For 11 crystals that contain nitrogen, we compute the density, formation energy and volume per atom with MACE-MPA-0, using MACE, and collect the results in the table below. We do not calculate the mean atomic mass. We take it from the formula of each crystal.

| crystal | density (g/cm³) | formation energy (eV/atom) | mean atomic mass (u) | volume per atom (Å³) |
|---|---|---|---|---|
| NaAu2N (P4/mmm) | 8.12 | 0.29 | 107.7 | 22.04 |
| RuWN (P4/nmm) | 14.34 | -0.12 | 99.6 | 11.54 |
| WN (zinc blende) | 13.81 | 0.10 | 98.9 | 11.89 |
| TiTa2NbN4 (P2/m) | 10.98 | -1.17 | 69.8 | 10.56 |
| Ga2InSbN2 (Imm2) | 6.42 | -0.08 | 67.3 | 17.43 |
| GaIn5N6 (Cm) | 6.57 | -0.03 | 60.7 | 15.32 |
| Hf2Ti2VN5 (Imm2) | 9.16 | -1.63 | 57.4 | 10.40 |
| Zr2NbMo3N6 (P3m1) | 7.86 | -0.79 | 53.9 | 11.39 |
| CrN (P6_3/mmc) | 6.74 | -0.47 | 33.0 | 8.13 |
| ZnAlNO (Pmc2_1) | 4.48 | -1.58 | 30.6 | 11.35 |
| Ca3BN3 (P4/mmm) | 2.76 | -1.14 | 24.7 | 14.86 |

The volume per atom ranges from 8.13 Å³ for CrN up to 22.04 Å³ for NaAu2N. The formation energy and the volume per atom mostly rise together: a higher formation energy usually comes with a larger volume per atom. The trend breaks for CrN and ZnAlNO. Although the formation energy of CrN is higher (-0.47 eV/atom, compared with -1.58 eV/atom for ZnAlNO), the volume per atom of CrN is smaller (8.13 Å³, compared with 11.35 Å³). RuWN and Ca3BN3 also break the trend. The formation energy of RuWN is higher (-0.12 eV/atom versus -1.14 eV/atom), yet RuWN has a smaller volume per atom, 11.54 Å³ against 14.86 Å³.